### Crystals of three elements, densities of states near the Fermi level from calculation

Table contents: densities of states near the Fermi level of 16 crystals of three elements, from PBE calculations performed with FLEUR MaX-R8.1. The calculations used structures relaxed at the PBEsol level. The mean atomic mass is not a calculated quantity. It follows directly from the chemical formula.

| crystal | structure | mean atomic mass (u) | DOS within 0.2 eV of the Fermi level (states/eV per atom) |
|---|---|---|---|
| TiAl4Ni | Amm2 | 35.75 | 0.540 |
| FeSnH2 | Cmmm | 44.14 | 0.652 |
| Ti4Al3Ru | Im-3m | 46.69 | 1.323 |
| Al2Co3Ni | Amm2 | 48.24 | 0.867 |
| TiMoC | P31m | 51.94 | 0.601 |
| CoNi6Cu | P4/mmm | 59.33 | 1.149 |
| BaLaSi4 | P2/m | 64.76 | 0.492 |
| Nb2AsP | P-6m2 | 72.93 | 0.223 |
| NiCu4Ag2 | I4mm | 75.52 | 0.359 |
| AuSiB | P6_3/mmc | 78.62 | 0.154 |
| In2AsN | P-4m2 | 79.64 | 0.146 |
| PdIrSi2 | P2_1/m | 88.70 | 0.236 |
| Ni3PdSn4 | Pm | 94.67 | 0.284 |
| BaZrIn6 | P4/mmm | 114.68 | 0.487 |
| AuPd3Sn2 | P-3m1 | 125.61 | 0.347 |
| Ag2Au3Sn | C2/m | 154.23 | 0.229 |

A higher mean atomic mass is mostly accompanied by a lower density of states near the Fermi level. For BaZrIn6 and Nb2AsP the trend does not hold: BaZrIn6 has the higher mean atomic mass (114.68 u, 72.93 u for Nb2AsP), and its density of states near the Fermi level of 0.487 states/eV per atom is higher than the 0.223 states/eV per atom of Nb2AsP. Among the listed crystals, density of states near the Fermi level is highest for Ti4Al3Ru (1.323 states/eV per atom) and lowest for In2AsN (0.146 states/eV per atom). The 3 crystals that contain aluminium have a mean density of states near the Fermi level of 0.910 states/eV per atom, against 0.412 states/eV per atom for the remainder.